For 10 crystals that contain ruthenium, we calculate the net spin moment per atom and density of states near the Fermi level with PBE, running the calculations in GPAW, and collect the results in the table below. We take the structures as relaxed with PBEsol and do not relax them again.

```
crystal             net moment per atom (μB)  DOS within 0.2 eV of the Fermi level (states/eV per atom)
FeNiRu2 (C2/m)                           0.5                                                      1.159
Co2IrRu (P4/mmm)                         0.4                                                      1.242
CrAlRu2 (Heusler)                        0.3                                                      0.813
CoRu (Pmm2)                              0.2                                                      1.287
Co3RuSi3Ge (R3)                          0.1                                                      0.561
CoRu3 (Pmm2)                             0.1                                                      1.013
Al5Ag2IrRu (Pmm2)                        0.1                                                      0.679
La2GaRuO6 (P4/mmm)                       0.1                                                      0.306
NbRuO4 (Cmmm)                            0.1                                                      0.673
NiPt2RuSi4 (Pm)                          0.0                                                      0.390
```

Crystals with a higher density of states near the Fermi level mostly have a larger net spin moment per atom as well. The trend does not hold for CoRu and FeNiRu2. The density of states near the Fermi level of CoRu (1.287 states/eV per atom) exceeds that of FeNiRu2 (1.159 states/eV per atom), while the net spin moment per atom of CoRu (0.2 μB) is smaller than the 0.5 μB of FeNiRu2. CoRu has the highest density of states near the Fermi level in the table, 1.287 states/eV per atom, while La2GaRuO6 has the lowest, 0.306 states/eV per atom.